Here are calculated substitution energy, change in volume per atom and density of states near the Fermi level for 10 germanium-doped crystals. The calculations were done with PBE in VASP 6.6.1.

```
crystal     crystal structure                      defect  substitution energy (eV)  change in volume (%)  DOS within 0.4 eV of the Fermi level (states/eV per atom)
Zr10Al3Sb3              P-62m  Ge-doped, cell of 32 atoms                     -0.90                -0.398                                                        0.7
MgAl                     R-3m  Ge-doped, cell of 32 atoms                     -0.15                 0.032                                                        0.4
Ni2CuSn                  Amm2  Ge-doped, cell of 32 atoms                     -0.05                -1.395                                                        0.6
InPt5P                 P4/mmm  Ge-doped, cell of 28 atoms                      0.24                 0.938                                                        0.3
GaIn2Te3                P-3m1  Ge-doped, cell of 24 atoms                      0.30                -0.113                                                        0.4
Pd2Si                   P-62m  Ge-doped, cell of 27 atoms                      0.69                 0.899                                                        0.2
Al6CoAg3                 P3m1  Ge-doped, cell of 30 atoms                      0.81                 0.837                                                        0.3
In4SbP2N                P-4m2  Ge-doped, cell of 32 atoms                      0.85                 0.775                                                        0.1
Ta2Si                  I4/mcm  Ge-doped, cell of 24 atoms                      0.86                 0.588                                                        0.6
AlPt3                  I4/mcm  Ge-doped, cell of 32 atoms                      1.48                 0.421                                                        0.5
```

- As a rule, the higher the density of states near the Fermi level, the smaller the change in volume per atom, although the trend is not strict.
- One exception is Ge-doped Ta2Si: its density of states near the Fermi level is higher than that of Ge-doped GaIn2Te3 (0.6 states/eV per atom against 0.4 states/eV per atom), yet its change in volume per atom is larger (0.588 % against -0.113 %).
- Density of states near the Fermi level ranges from 0.1 states/eV per atom for Ge-doped In4SbP2N up to 0.7 states/eV per atom for Ge-doped Zr10Al3Sb3.

For the defects, I used the neutral state and the pure elements as the source and sink of atoms.